### Calculated volume per atom and density of states near the Fermi level of crystals that contain titanium

Each row of the table is one of 15 crystals that contain titanium, and the columns give its volume per atom and density of states near the Fermi level. The numbers were calculated in Quantum ESPRESSO 7.5 with revPBE. Calculations of this kind do not tell us whether all of these crystals can actually be made. Some of them exist only on paper.

| crystal | volume per atom (Å³) | DOS within 0.2 eV of the Fermi level (states/eV per atom) |
|---|---|---|
| TiSi2 (Fddd) | 14.31 | 0.38 |
| TiTaCu2 (Pmmm) | 14.93 | 1.04 |
| TiRu (CsCl type) | 14.81 | 0.27 |
| TiCu2Mo (Pmmm) | 14.19 | 1.07 |
| Ba2TiNbO6 (Fm-3m) | 13.79 | 0.24 |
| TiNbCN (P3m1) | 11.03 | 0.46 |
| Ti6SiSnB (P-6) | 16.08 | 0.65 |
| TiC (rock salt) | 10.28 | 0.15 |
| TiRh (WC type) | 15.62 | 1.43 |
| TiAl (R-3m) | 17.08 | 1.14 |
| TiRh (CsCl type) | 15.27 | 1.50 |
| TiAlMoC (P-3m1) | 13.76 | 0.32 |
| TiNbCu2 (Pmmm) | 14.92 | 0.99 |
| TiRh (R-3m) | 15.68 | 0.93 |
| Hf2TiC2N (P3m1) | 11.72 | 0.22 |

TiAl has the largest volume per atom in the table, at 17.08 Å³. The smallest volume per atom belongs to TiC, at 10.28 Å³. Across the table, a higher density of states near the Fermi level tends to go with a larger volume per atom.

TiCu2Mo and Ti6SiSnB are an example where the tendency fails: the density of states near the Fermi level of TiCu2Mo is higher (1.07 states/eV per atom against 0.65 states/eV per atom), and still its volume per atom, 14.19 Å³, is smaller than the 16.08 Å³ found for Ti6SiSnB. Likewise, the density of states near the Fermi level of TiNbCN (0.46 states/eV per atom) is higher than the density of states near the Fermi level of TiRu (0.27 states/eV per atom), whereas the volume per atom of TiNbCN (11.03 Å³) is smaller than that of TiRu (14.81 Å³).